I calculated the change in volume per atom and distance to the site's neighbours of 11 point defects in crystals that contain iron with MACE-MPA-0, using MACE, and the table lists the results.

| crystal | crystal structure | defect | change in volume (%) | mean distance to neighbours (Å) |
|---|---|---|---|---|
| Li2AlFeO4 | Pmn2_1 | S-doped, cell of 32 atoms | 3.711 | 2.27 |
| Fe5Co2 | Fmmm | 25% Pt, +1.2% biaxial strain in the (001) plane | 1.919 | 2.55 |
| Fe6Co5Ni | Pmmm | 20% Zn | 1.804 | 2.55 |
| FeNi2 | I4/mmm | Pt-doped, cell of 27 atoms | 1.675 | 2.56 |
| Fe3Ge2 | P-6m2 | 5.56% Al | 1.193 | 2.55 |
| FeCo2Ni | Cmmm | 12.5% Al | 0.693 | 2.55 |
| Fe3Co5Pt2 | P4/mmm | 8.33% Ga | 0.230 | 2.47 |
| Fe3Ge | P6_3/mmc | 8.33% Ni | -0.092 | 2.57 |
| MnFe2Ni7Pt2 | Pmm2 | 25% Cu | -0.144 | 2.54 |
| HfFe2 | cubic Laves | 12.5% Ta | -0.752 | 2.91 |
| FeSi | P2_13 | P-doped, cell of 32 atoms | -0.832 | 2.52 |

The distance to the site's neighbours ranges from 2.27 Å for S-doped Li2AlFeO4 to 2.91 Å for HfFe2 with 12.5% Ta. The distance to the site's neighbours does not follow the change in volume per atom in any clear way here.